Crystals of space group P6/mmm and their volume per atom and density

I ran PBE calculations in VASP for 6 crystals of space group P6/mmm. The table gives their volume per atom and density. Unlike the other columns, the mean atomic mass is fixed by the formula. Volumes from PBE tend to be a little larger than measured ones. The densities are therefore a little too low.

| crystal | volume per atom (Å³) | density (g/cm³) | mean atomic mass (u) |
|---|---|---|---|
| SrPd5 | 19.08 | 8.991 | 103.3 |
| CaCd2 | 26.60 | 5.513 | 88.3 |
| LaYCo6Sn4 | 17.92 | 8.158 | 88.0 |
| SrGa2 | 26.32 | 4.774 | 75.7 |
| YRu3B2 | 13.23 | 8.653 | 69.0 |
| NaW3O9 | 14.23 | 6.448 | 55.3 |

The volume per atom of CaCd2 is the largest here, 26.60 Å³. The volume per atom of YRu3B2 is the smallest, 13.23 Å³. Crystals with a larger volume per atom mostly have a higher mean atomic mass as well. It is a tendency, not a strict rule. Against this, CaCd2 has a larger volume per atom than SrPd5 (26.60 Å³ against 19.08 Å³). Its mean atomic mass, 88.3 u, is lower than that of SrPd5, 103.3 u.